# Calculated band gaps of crystals that contain oxygen

Below are calculated values of band gaps for 9 crystals that contain oxygen. The calculations used PBE in SIESTA. Before these calculations, each structure had been relaxed with LDA. Unlike the other columns, the mean atomic mass follows directly from the formula.

| crystal | structure | band gap (eV) | mean atomic mass (u) |
|---|---|---|---|
| Ba2LaFe3O9 | P-3m1 | 0.00 | 48.3 |
| InHO2 | Pa-3 | 1.94 | 37.0 |
| HfWSiGeO8 | P-1 | 0.00 | 49.3 |
| Sr2CaTi3O9 | Cmmm | 1.91 | 33.5 |
| ReBiO4 | Cmcm | 0.00 | 76.5 |
| ScTaO4 | Pc | 3.04 | 48.3 |
| Hf3SnO8 | Amm2 | 3.12 | 65.2 |
| Ba4ZrHf3O12 | Im-3m | 3.47 | 68.4 |
| GaAgO2 | P3m1 | 0.00 | 52.4 |

No clear link between band gap and mean atomic mass appears here.